Computed values of lattice parameter c and mean nearest-neighbour distance for crystals of the NiAs type

This table presents the lattice parameter c and mean nearest-neighbour distance of 12 crystals of the NiAs type. The values were computed with PBE using GPAW 26.7.0. The column for mean atomic mass follows from the formula of each crystal and does not depend on the calculations.

```
crystal,c (Å),mean nearest-neighbour distance (Å),mean atomic mass (u)
ZrTe,7.91,2.9274,109.4
AlRh,7.88,2.5855,64.9
InBi,7.81,3.1698,161.9
AlNi,7.77,2.5032,42.8
GaSb,7.05,2.9064,95.7
SnP,6.86,2.8162,74.8
GaSe,6.76,2.7810,74.3
GaS,6.51,2.6553,50.9
MgSe,6.45,2.7560,51.6
ZnS,5.90,2.5583,48.7
CoSi,5.03,2.3263,43.5
ZnIr,4.94,2.5539,128.8
```

At the upper end of the range of mean nearest-neighbour distances stands InBi with 3.1698 Å, and at the lower end CoSi with 2.3263 Å. A higher mean atomic mass is usually accompanied by a larger mean nearest-neighbour distance in this table. Not every pair follows the trend. ZnIr, whose mean atomic mass is higher than that of GaSe (128.8 u versus 74.3 u), has a mean nearest-neighbour distance of 2.5539 Å, which is smaller than the 2.7810 Å found for GaSe.